For 12 crystals that contain aluminium we calculated the Fermi velocity, mean nearest-neighbour distance and density of states near the Fermi level with r2SCAN+rVV10 in VASP, and the results are gathered in the table below.

| crystal | structure | mean Fermi velocity (×10⁵ m/s) | mean nearest-neighbour distance (Å) | DOS within 0.2 eV of the Fermi level (states/eV per atom) |
|---|---|---|---|---|
| AlW | Cmmm | 7.658 | 2.6886 | 0.43 |
| AlNi | P-3m1 | 3.908 | 2.3992 | 0.67 |
| YAl3 | Cu3Au type | 8.603 | 2.9941 | 0.28 |
| TiAl | P4/mmm | 4.055 | 2.8097 | 0.80 |
| Al2Ni | I4/mmm | 7.952 | 2.5312 | 0.25 |
| HfAlNi2 | Heusler | 4.071 | 2.6067 | 0.68 |
| ThAl2 | P6/mmm | 4.471 | 2.7857 | 0.20 |
| Al2Pd | antifluorite | 11.071 | 2.5505 | 0.37 |
| LiAl2Pt | Heusler | 10.388 | 2.6136 | 0.23 |
| MnAl | P4/mmm | 5.097 | 2.6286 | 0.51 |
| Al2Mo | I4/mmm | 3.264 | 2.6725 | 0.86 |
| ThAl | Cmcm | 3.703 | 2.9035 | 0.94 |

The density of states near the Fermi level ranges from 0.20 states/eV per atom for ThAl2 up to 0.94 states/eV per atom for ThAl. On the whole, the Fermi velocity runs against the density of states near the Fermi level: where the density of states near the Fermi level is higher, the Fermi velocity tends to be lower. The tendency does not hold for Al2Pd and ThAl2. Although the density of states near the Fermi level of Al2Pd is higher (0.37 states/eV per atom against 0.20 states/eV per atom), its Fermi velocity is higher than that of ThAl2 (11.071 ×10⁵ m/s against 4.471 ×10⁵ m/s).